Below are 10 crystals of space group Ama2 that contain selenium with their mean nearest-neighbour distance, lattice parameter c and lattice parameter b, each calculated with PBEsol using VASP.

```
crystal        mean nearest-neighbour distance (Å)   c (Å)  b (Å)
ZrZnCu2Se4                                  2.4027   9.540   8.83
CdAg2SnTe2Se2                               2.6505  12.611   8.80
Ag2HgGeTe3Se                                2.5997  12.314   8.76
AlInAg2Se4                                  2.4614  11.519   8.44
CdAg2SiSe4                                  2.4081  11.351   8.39
GaAgSe2                                     2.4447  11.405   8.32
In2CdSe4                                    2.5898  11.605   8.26
CdCu2SnSe4                                  2.4340  11.504   8.23
CuAgHgSnSe4                                 2.4844  12.119   8.23
ZnIn2Se4                                    2.5186  11.506   8.03
```

The mean nearest-neighbour distance is largest for CdAg2SnTe2Se2 (2.6505 Å) and smallest for ZrZnCu2Se4 (2.4027 Å). Mean nearest-neighbour distance and lattice parameter c mostly rise together here. Compare GaAgSe2 and CdCu2SnSe4: the mean nearest-neighbour distance is 2.4447 Å against 2.4340 Å, the lattice parameter c 11.405 Å against 11.504 Å, so GaAgSe2 combines a larger mean nearest-neighbour distance with a lattice parameter c that is smaller.